**Results for palladium vacancies: density of states near the Fermi level, maximum shift of a host atom, maximum atomic spin moment and outward shift of the neighbours**

This table summarises the density of states near the Fermi level, maximum shift of a host atom, maximum atomic spin moment and outward shift of the neighbours of 10 palladium vacancies. Each value comes from a PBE calculation run in VASP 6.6.1.

\begin{tabular}{lrrrrrr}
\hline
crystal & crystal structure & defect & DOS within 0.4 eV of the Fermi level (states/eV per atom) & max. shift of a host atom (Å) & max. spin moment of an atom (μB) & mean outward shift of neighbours (Å) \\
\hline
Ni2Pd & CdI2 type & Pd vacancy, cell of 26 atoms & 1.5 & 0.062 & 0.806 & -0.043 \\
FeCoPd & I4mm & Pd vacancy, cell of 26 atoms & 1.0 & 0.047 & 2.930 & -0.026 \\
CoPd & R-3m & Pd vacancy, cell of 31 atoms & 1.3 & 0.071 & 1.932 & -0.061 \\
MnFePd6 & Fm-3m & Pd vacancy, cell of 31 atoms & 0.9 & 0.062 & 3.958 & -0.045 \\
MnPd & CsCl type & Pd vacancy, cell of 31 atoms & 0.6 & 0.106 & 3.932 & -0.106 \\
FePd & R-3m & Pd vacancy, cell of 31 atoms & 1.0 & 0.057 & 2.947 & -0.050 \\
CrPdO2 & R-3m & Pd vacancy, cell of 27 atoms & 0.5 & 0.088 & 2.742 & 0.088 \\
Co2PdPt & Cmmm & Pd vacancy, cell of 31 atoms & 1.3 & 0.078 & 1.942 & -0.060 \\
Fe3Pd & Cu3Au type & Pd vacancy, cell of 31 atoms & 1.1 & 0.069 & 2.750 & -0.069 \\
NiPd & R-3m & Pd vacancy, cell of 31 atoms & 1.5 & 0.069 & 0.859 & -0.055 \\
\hline
\end{tabular}

As a rule, though not in every case, the maximum atomic spin moment is smaller where the density of states near the Fermi level is higher. Compare the Pd vacancy in FePd with the Pd vacancy in CrPdO2: the former has the higher density of states near the Fermi level, at 1.0 states/eV per atom against 0.5 states/eV per atom, but its maximum atomic spin moment of 2.947 μB is larger than the 2.742 μB of the Pd vacancy in CrPdO2.